In this example, 10 crystals that contain boron are compared. Their formation energy and density were calculated with PET-OMat-S, using UPET 0.3.1. The mean atomic mass is not calculated in the same way as the other columns. It is obtained from the formula alone.

| crystal | formation energy (eV/atom) | density (g/cm³) | mean atomic mass (u) |
|---|---|---|---|
| In3B2As5 (R3m) | 0.1948 | 5.353 | 74.07 |
| Ga2WB2 (Imm2) | 0.2826 | 8.988 | 68.98 |
| ZrCo3B2 (P6/mmm) | −0.5778 | 7.770 | 48.27 |
| Fe2CoNiB4 (Pmc2_1) | −0.3375 | 7.160 | 34.07 |
| Y2AlBN4 (Pm) | −1.1629 | 4.874 | 33.95 |
| NbMnB4 (Pmmm) | −0.4406 | 6.099 | 31.85 |
| GdB6 (Pm-3m) | −0.4519 | 5.306 | 31.73 |
| MgInB2C2 (Pmm2) | 0.3534 | 4.276 | 30.79 |
| BaB2C6 (Amm2) | −0.2169 | 3.106 | 25.67 |
| B4AsPN2 (R3m) | −0.0782 | 3.940 | 22.14 |

A higher mean atomic mass mostly goes with a higher density in this table, but not in every case. Not all crystals follow the trend, as In3B2As5 and ZrCo3B2 show. The mean atomic mass is higher for In3B2As5 (74.07 u versus 48.27 u), but the density of In3B2As5, 5.353 g/cm³, is lower than that of ZrCo3B2, 7.770 g/cm³. Density is mean atomic mass divided by volume per atom. In3B2As5 has the heavier atoms, but its volume per atom of 23.0 Å³ exceeds the 10.3 Å³ of ZrCo3B2, and this makes In3B2As5 the less dense crystal. For Ga2WB2, the density is highest in the table, at 8.988 g/cm³. For BaB2C6, it is lowest, at 3.106 g/cm³.